## Densities of states near the Fermi level: results for crystals that contain barium

We ran WC calculations in FLEUR MaX-R8.1 for 11 crystals that contain barium. The table shows the resulting densities of states near the Fermi level. Before the calculations, the structures were relaxed with PBEsol. The mean atomic mass was not computed. It is taken from each formula.

| crystal | structure | mean atomic mass (u) | DOS within 0.2 eV of the Fermi level (states/eV per atom) |
|---|---|---|---|
| BaCaNb2O6 | Fm-3m | 45.9 | 0.251 |
| BaAl4 | I4/mmm | 49.1 | 0.278 |
| Ba2TiRuO6 | P4/mmm | 52.0 | 0.400 |
| Ba2TiTaO6 | P4/mmm | 59.9 | 0.215 |
| BaNb2PbO6 | Fm-3m | 62.6 | 0.318 |
| BaSi2 | P6/mmm | 64.5 | 0.591 |
| BaTaO3 | cubic perovskite | 73.3 | 0.230 |
| BaRh2P2 | I4/mmm | 81.0 | 0.630 |
| BaLaPd4As4 | C2/m | 100.2 | 0.389 |
| BaPtSn | P-6m2 | 150.4 | 0.806 |
| BaPtSb | P-6m2 | 151.4 | 0.675 |

- A higher density of states near the Fermi level tends to go with a higher mean atomic mass.
- Compare Ba2TiRuO6 and BaTaO3. Ba2TiRuO6 has a higher density of states near the Fermi level (0.400 states/eV per atom, against 0.230 states/eV per atom for BaTaO3), but a lower mean atomic mass (52.0 u, against 73.3 u).
- BaPtSn has the highest density of states near the Fermi level, at 0.806 states/eV per atom. Ba2TiTaO6 has the lowest density of states near the Fermi level, at 0.215 states/eV per atom.